**Formation energy, minimum optical phonon frequency and band gap for a set of crystals that contain oxygen**

The following table gives calculated values for 8 crystals that contain oxygen: the formation energy, minimum optical phonon frequency and band gap, obtained with LDA in CP2K.

```
crystal,structure,formation energy (eV/atom),min. optical phonon at Γ (cm⁻¹),band gap (eV)
Y2O3,P-3m1,-3.91,147.3,4.12
GaMoO4,Cmmm,-2.14,97.3,0.00
ZnO,wurtzite,-1.64,87.4,0.73
InMoO4,Cmmm,-1.96,44.4,0.00
ScNO4,I4_1/amd,-1.79,33.7,3.42
TiO2,P6_222,-3.17,-30.7,3.40
SnPbO3,P4mm,-1.53,-77.4,1.14
KBi4IO6,P6/mmm,-1.09,-81.8,1.79
```

As a tendency, a higher minimum optical phonon frequency goes with a lower formation energy. A few crystals may depart from it. Not every pair follows the tendency. ZnO has the higher minimum optical phonon frequency (87.4 cm⁻¹, compared with -30.7 cm⁻¹ for TiO2), yet its formation energy is higher (-1.64 eV/atom, compared with -3.17 eV/atom). Negative entries in the phonon table are the way imaginary frequencies are written. Where one appears, the structure is not stable as given.